Band gaps of crystals of space group Pa-3

For 7 crystals of space group Pa-3, the band gaps were calculated with PBE using FLEUR. The values are given below. The crystal structures had been relaxed beforehand with PBEsol, a different method from the one used here. No calculation is needed for the mean atomic mass, which is fixed by the formula of each crystal.

| crystal | mean atomic mass (u) | band gap (eV) |
|---|---|---|
| PdSe2 | 88.12 | 0.0 |
| SiAs2 | 59.31 | 0.0 |
| CoS2 | 41.02 | 0.0 |
| RuSe2 | 86.34 | 0.2 |
| SnO2 | 50.24 | 0.9 |
| GeO2 | 34.88 | 1.2 |
| SiO2 | 20.03 | 4.4 |

Band gap and mean atomic mass run roughly against each other: the crystals with a larger band gap mostly have a lower mean atomic mass. An exception is found for RuSe2 and CoS2: RuSe2 has the larger band gap of the two (0.2 eV against 0.0 eV), yet its mean atomic mass is higher (86.34 u against 41.02 u). The 3 crystals that contain oxygen have a mean band gap of 2.2 eV. For the remaining crystals it is 0.1 eV.